# Films that contain tellurium: band gap, surface energy, ionisation energy and electron affinity

The table below lists the band gap, surface energy, ionisation energy and electron affinity of 8 films that contain tellurium, all calculated with r2SCAN+rVV10 in the unnamed plane-wave code.

```
crystal           crystal structure    film  band gap (eV)  surface energy (J/m²)  ionisation energy (eV)  electron affinity (eV)
MgZnTe2(110)                  I-42d   6.7 Å            2.3                   0.46                    5.71                   3.431
Zn4TeSe2S(11-20)               P3m1  10.0 Å            2.2                   0.41                    5.62                   3.464
MgZn2Te3(11-20)                P3m1   6.7 Å            2.1                   0.45                    5.60                   3.491
HgZnTe2(11-20)                  R3m   4.5 Å            1.9                   0.27                    5.42                   3.506
Pb5Te3Se2(11-20)               R-3m   8.9 Å            1.2                   0.42                    4.90                   3.707
ZnInAsTe(11-20)                 R3m   8.6 Å            1.4                   0.56                    5.29                   3.880
PbTe(110)                 rock salt  13.5 Å            1.0                   0.44                    4.91                   3.887
ZnTe(11-20)                  P6_422  11.4 Å            0.7                   0.54                    5.03                   4.301
```

The highest ionisation energy belongs to MgZnTe2(110) (5.71 eV), while Pb5Te3Se2(11-20) has the lowest (4.90 eV). The ionisation energy and the band gap are broadly linked, in that crystals with a higher ionisation energy mostly show a larger band gap. Compare ZnTe(11-20) and Pb5Te3Se2(11-20): the ionisation energy is higher for ZnTe(11-20) (5.03 eV, against 4.90 eV), while the band gap is smaller (0.7 eV, against 1.2 eV).